We calculated the volume per atom and density of 9 crystals that contain indium with PBE in VASP and list the results below. The column of mean atomic mass is fixed by the composition and does not depend on the calculations.

```
crystal,structure,mean atomic mass (u),volume per atom (Å³),density (g/cm³)
Cs3In,I4/mmm,128.4,64.61,3.3
In2As3,P-3m1,90.9,28.38,5.3
InSb2As3,R-3m,97.2,25.39,6.4
In2O,antifluorite,81.9,21.96,6.2
In4Sb3As,P3m1,112.4,34.76,5.4
CaIn3O,Pm-3m,80.1,40.10,3.3
Al3InAs4,Cm,61.9,24.93,4.1
In2As,F-43m,101.5,28.89,5.8
GaInO2,Amm2,54.1,15.48,5.8
```

Among these crystals, the volume per atom is largest for Cs3In (64.61 Å³) and smallest for GaInO2 (15.48 Å³). Ordered by volume per atom, the crystals fall roughly into the same order of mean atomic mass. CaIn3O is an exception: its volume per atom is larger than that of InSb2As3 (40.10 Å³ against 25.39 Å³), yet its mean atomic mass is lower (80.1 u against 97.2 u). InSb2As3 and Al3InAs4 are almost alike in volume per atom, at 25.39 Å³ and 24.93 Å³, while their values of mean atomic mass, 97.2 u and 61.9 u, are well apart. Densities from PBE are usually slightly too low, as its volumes are slightly larger than measured.